# Calculated ionisation energy and band gap of sheets that contain bromine

Below are 6 sheets that contain bromine. For each, the ionisation energy and band gap were calculated. The calculations used LDA in VASP. The geometries were not relaxed in these runs. They had been relaxed with PBE before.

| crystal | ionisation energy (eV) | band gap (eV) |
|---|---|---|
| SrCa3Cd4Br16 | 7.63 | 3.08 |
| SrCaCd2Br8 | 7.60 | 3.03 |
| Sr3CaCd4Br16 | 7.58 | 3.00 |
| SrCdBr4 | 7.55 | 2.96 |
| MgSnBr6 | 7.51 | 1.95 |
| MgSnI4Br2 | 6.78 | 1.17 |

For SrCa3Cd4Br16, the ionisation energy is 7.63 eV. No other crystal here reaches that. At the other end stands MgSnI4Br2, with 6.78 eV. Every crystal has the same rank in band gap as in ionisation energy. Averaged over the 3 crystals that contain calcium, the ionisation energy is 7.60 eV. Averaged over the others, it is 7.28 eV.